Calculated density and volume per atom for crystals of three elements

Below, the density and volume per atom are listed for 6 crystals of three elements. These values were obtained from calculations with LDA in GPAW. The column with the mean atomic mass is given by the formula alone and is not a calculated result.

```
crystal   structure  density (g/cm³)  volume per atom (Å³)  mean atomic mass (u)
Ga3As2N       I-4m2             5.71                  18.1                    62
HfSiGe2       P-4m2             6.15                  23.7                    88
CuSbN2        I-42d             6.99                  12.7                    53
Co2NiGe6      P-3m1             7.89                  14.3                    68
CuAuO          Cmme            10.56                  14.5                    92
TiFe8W3        P3m1            12.67                  11.4                    87
```

The density and the volume per atom broadly run in opposite directions: the crystals with a higher density mostly have a smaller volume per atom. An exception is seen with CuAuO and CuSbN2: CuAuO has the higher density (10.56 g/cm³ against 6.99 g/cm³), yet its volume per atom (14.5 Å³) is larger than that of CuSbN2 (12.7 Å³).

For CuAuO a mean atomic mass of 92 u is found, compared with 53 u for CuSbN2. Density being the mean atomic mass over the volume per atom, this heavier mass accounts for CuAuO being denser than CuSbN2 despite its larger volume per atom. The largest volume per atom in the table is found for HfSiGe2 (23.7 Å³), and the smallest for TiFe8W3 (11.4 Å³).